# Maximum atomic spin moment, distance to the site's neighbours and gap between filled and empty levels of point defects in crystals that contain nitrogen

Recorded below are the maximum atomic spin moment, distance to the site's neighbours and gap between filled and empty levels of 8 point defects in crystals that contain nitrogen. Every value was calculated with PBE using GPAW 26.7.0.

| crystal | crystal structure | defect | max. spin moment of an atom (μB) | mean distance to neighbours (Å) | gap between filled and empty levels (eV) |
|---|---|---|---|---|---|
| BN | – | Si-doped, sheet, cell of 32 atoms | 0.25 | 1.7218 | 1.55 |
| AlIn2N3 | P3m1 | 5.56% C | 0.14 | 2.1336 | 0.00 |
| ScAl3N4 | Cm | Hf-doped, cell of 32 atoms | 0.16 | 2.0759 | 0.00 |
| Si2N2O | Cmc2_1 | 8.33% Bi | 0.18 | 2.1641 | 0.30 |
| Si3Ge3N8 | R3 | O-doped, cell of 28 atoms | 0.19 | 1.9303 | 0.00 |
| Si3N4 | I-43d | 6.25% C | 0.22 | 1.8342 | 0.88 |
| Si2GeN4 | I-42d | C-doped, cell of 28 atoms | 0.23 | 1.8653 | 0.89 |
| Ge2N2O | Cmc2_1 | 16.7% H | 0.12 | 1.7693 | 0.02 |

No crystal in the table exceeds Si-doped BN in maximum atomic spin moment (0.25 μB), and none falls below Ge2N2O with 16.7% H (0.12 μB). The maximum atomic spin moment and the gap between filled and empty levels broadly go together: crystals whose maximum atomic spin moment is larger mostly have a larger gap between filled and empty levels. An exception is Hf-doped ScAl3N4: its maximum atomic spin moment is larger than that of Ge2N2O with 16.7% H (0.16 μB against 0.12 μB), yet its gap between filled and empty levels is smaller (0.00 eV against 0.02 eV).